For 9 crystals with the half-Heusler structure I ran PBE calculations in Quantum ESPRESSO 7.5. The table shows the resulting Fermi velocity and volume per atom. The mean atomic mass in the table is taken from the formula and is not a calculation result.

```
crystal  mean Fermi velocity (×10⁵ m/s)  mean atomic mass (u)  volume per atom (Å³)
NiPdSi                            4.733                  64.4                14.165
MnPtSb                            6.965                 123.9                20.156
HfRhSb                            1.913                 134.4                21.803
MnPdSb                            7.490                  94.4                20.070
AlCoNi                            1.784                  48.2                13.802
KInPd                             4.875                  86.8                28.970
MgCuSb                            6.598                  69.9                20.233
MgAuN                             3.070                  78.4                14.489
MnNiSb                            7.959                  78.5                17.201
```

KInPd has the largest volume per atom in the table at 28.970 Å³, and AlCoNi has the smallest volume per atom at 13.802 Å³. As a rough trend, the entries with a higher mean atomic mass also have a larger volume per atom. One case that doesn't fit is MnPtSb compared with KInPd. The mean atomic mass of MnPtSb is 123.9 u and that of KInPd is 86.8 u, but the volume per atom of MnPtSb (20.156 Å³) is smaller than the 28.970 Å³ of KInPd. The 3 crystals that contain nickel have a mean volume per atom of 15.056 Å³, the others one of 20.953 Å³. Going down the group (MnNiSb 17.201 Å³, MnPdSb 20.070 Å³, MnPtSb 20.156 Å³), the volume per atom rises at every step.